# Point defects in crystals that contain gold: substitution energy and gap between filled and empty levels

This table gives substitution energy and gap between filled and empty levels for 6 point defects in crystals that contain gold, all values calculated with PBE in Quantum ESPRESSO 7.5.

| crystal | crystal structure | defect | substitution energy (eV) | gap between filled and empty levels (eV) |
|---|---|---|---|---|
| KAuC2N2 | R-3 | Sr-doped, cell of 36 atoms | -0.4 | 0.00 |
| KAuCl4 | P2_1/c | Pt-doped, cell of 24 atoms | 0.3 | 0.00 |
| Cu3AuSO | R3m | Br-doped, cell of 24 atoms | 1.2 | 0.00 |
| KAuF4 | I4/mcm | Cl-doped, cell of 24 atoms | 1.4 | 2.06 |
| LiAuS | Fddd | Zn-doped, cell of 24 atoms | 2.8 | 0.00 |
| YAuO2 | P6_3/mmc | H-doped, −1.5% biaxial strain in the (0001) plane, cell of 32 atoms | 4.6 | 0.00 |

Here gap between filled and empty levels gives no clear indication of substitution energy. Defect energies are for neutral defects, with atoms exchanged with the pure elements.